**Calculated entropy at 298 K and maximum zone-centre phonon frequency without LO shift of crystals that contain antimony**

The table lists the entropy at 298 K and maximum zone-centre phonon frequency without LO shift of 13 crystals that contain antimony, calculated with PET-OMAD-S in UPET.

| crystal | entropy at 298 K (J/(K·mol of atoms)) | max. phonon at Γ, no LO shift (cm⁻¹) |
|---|---|---|
| BaAuSb (P6_3/mmc) | 50.0 | 140 |
| KZnSb (P6_3/mmc) | 44.1 | 207 |
| ScSb (rock salt) | 35.7 | 214 |
| TaRuSb (half-Heusler) | 34.2 | 217 |
| MgPtSb (half-Heusler) | 36.7 | 239 |
| KMgSb (P4/nmm) | 39.8 | 259 |
| LiMgSb (half-Heusler) | 31.7 | 273 |
| PdSbS (P2_13) | 33.8 | 281 |
| AlIn3Sb4 (I-42m) | 41.7 | 294 |
| Al3InSb4 (P-43m) | 35.7 | 316 |
| AlSb (wurtzite) | 33.7 | 318 |
| AlGa2SbAs2 (I-4m2) | 33.7 | 350 |
| PbSb2O6 (P-31m) | 22.7 | 619 |

The entropy at 298 K tended to be lower where the maximum zone-centre phonon frequency without LO shift was higher, with some exceptions. The trend was broken by AlIn3Sb4 and TaRuSb: although the maximum zone-centre phonon frequency without LO shift was higher for AlIn3Sb4 (294 cm⁻¹) than for TaRuSb (217 cm⁻¹), the entropy at 298 K of AlIn3Sb4 was higher, at 41.7 J/(K·mol of atoms) against 34.2 J/(K·mol of atoms).

Another exception concerned Al3InSb4 and LiMgSb. The maximum zone-centre phonon frequency without LO shift of Al3InSb4, 316 cm⁻¹, was higher than the 273 cm⁻¹ of LiMgSb, whereas its entropy at 298 K, 35.7 J/(K·mol of atoms), was higher than the 31.7 J/(K·mol of atoms) found for LiMgSb. With 50.0 J/(K·mol of atoms), BaAuSb showed the highest entropy at 298 K of all entries. At the other end, the entropy at 298 K of PbSb2O6 was 22.7 J/(K·mol of atoms).